Calculations with PET-OMat-S in UPET were performed for 8 crystals of space group I-4m2, and the resulting minimum optical phonon frequency, elastic constant C33 and elastic constant C12 are collected in the table below.

| crystal | min. optical phonon at Γ (cm⁻¹) | C33 (GPa) | C12 (GPa) |
|---|---|---|---|
| Ga2InSb3 | 41 | 60.3 | 15.87 |
| Mg2Cd3TeS4 | 30 | 58.7 | 29.31 |
| Si5C | 137 | 185.9 | 50.84 |
| CaFeCoBi2 | 56 | 71.8 | 51.84 |
| ZrMnC | 150 | 193.2 | 81.43 |
| TaGaCu4O8 | 85 | 38.5 | 103.04 |
| ZrCoNiSi2 | 159 | 257.8 | 106.12 |
| CoNi2Pd | 156 | 244.8 | 143.19 |

The minimum optical phonon frequency ranges from 30 cm⁻¹ for Mg2Cd3TeS4 to 159 cm⁻¹ for ZrCoNiSi2. Crystals with a higher elastic constant C33 mostly have a higher minimum optical phonon frequency as well. An exception is found in Ga2InSb3 and TaGaCu4O8: Ga2InSb3 has the higher elastic constant C33 of the two (60.3 GPa against 38.5 GPa), yet its minimum optical phonon frequency is lower than that of TaGaCu4O8 (41 cm⁻¹ against 85 cm⁻¹).